# Data set on point defects in crystals that contain titanium, with outward shift of the neighbours, maximum shift of a host atom, defect formation energy and density of states near the Fermi level

This entry records outward shift of the neighbours, maximum shift of a host atom, defect formation energy and density of states near the Fermi level of 13 point defects in crystals that contain titanium. The values were calculated with LDA, using CP2K.

| crystal | crystal structure | defect | mean outward shift of neighbours (Å) | max. shift of a host atom (Å) | defect formation energy (eV) | DOS within 0.4 eV of the Fermi level (states/eV per atom) |
|---|---|---|---|---|---|---|
| TiMoSe4 | P-6m2 | Se vacancy (next to 3 Ti), cell of 23 atoms | 0.254 | 0.65 | 1.57 | 0.29 |
| ZrTiSe4 | P2/m | Se vacancy (next to 2 Ti and 1 Zr), cell of 23 atoms | 0.336 | 0.36 | 2.05 | 0.34 |
| TiSeS | P3m1 | Se vacancy, cell of 26 atoms | 0.248 | 0.25 | 2.10 | 0.39 |
| ZrTi3Si8 | C222 | Si-on-Ti antisite (site 1 of 2), cell of 24 atoms | 0.090 | 0.20 | 4.10 | 0.38 |
| TiSb2 | I4/mcm | Sb vacancy, cell of 23 atoms | 0.063 | 0.14 | 1.83 | 0.59 |
| TiNiSi2 | P4/mmm | Ti vacancy, cell of 31 atoms | -0.118 | 0.13 | 1.76 | 0.50 |
| ZrTiSe2S2 | P-3m1 | Ti vacancy, cell of 23 atoms | 0.052 | 0.11 | 7.27 | 0.44 |
| TiAl4Cu | I-4m2 | Cu vacancy, cell of 23 atoms | -0.012 | 0.08 | 1.13 | 0.41 |
| Ti4CN3 | Pm-3m | Ti vacancy (next to 2 C and 4 N), cell of 31 atoms | 0.044 | 0.07 | 5.63 | 0.31 |
| TiVS4 | P-3m1 | Ti vacancy, −2.4% biaxial strain in the (0001) plane, cell of 23 atoms | -0.049 | 0.05 | 7.09 | 0.62 |
| TiMoTe2Se2 | P-6m2 | Mo vacancy, cell of 23 atoms | 0.003 | 0.04 | 5.10 | 0.85 |
| Ti4AlGeC2 | P-6m2 | Al vacancy, −1.2% biaxial strain in the (0001) plane, cell of 31 atoms | 0.001 | 0.03 | 3.15 | 0.48 |
| TiMoTe4 | P-6m2 | Mo-on-Ti antisite, +1.5% biaxial strain in the (0001) plane, cell of 24 atoms | -0.017 | 0.02 | 1.77 | 0.44 |

The maximum shift of a host atom ranged from 0.02 Å for the Mo-on-Ti antisite in TiMoTe4 to 0.65 Å for the Se vacancy in TiMoSe4. On the whole, a larger maximum shift of a host atom went with a larger outward shift of the neighbours in this table. Against this tendency, the Ti vacancy in TiNiSi2 had a larger maximum shift of a host atom than the Mo vacancy in TiMoTe2Se2 (0.13 Å and 0.04 Å) but a smaller outward shift of the neighbours (-0.118 Å and 0.003 Å). Crystals that contain selenium, 5 in all, averaged 0.28 Å in maximum shift of a host atom, against 0.09 Å for the remaining ones. Only neutral defects were considered. Their energies assume exchange of atoms with the pure elements.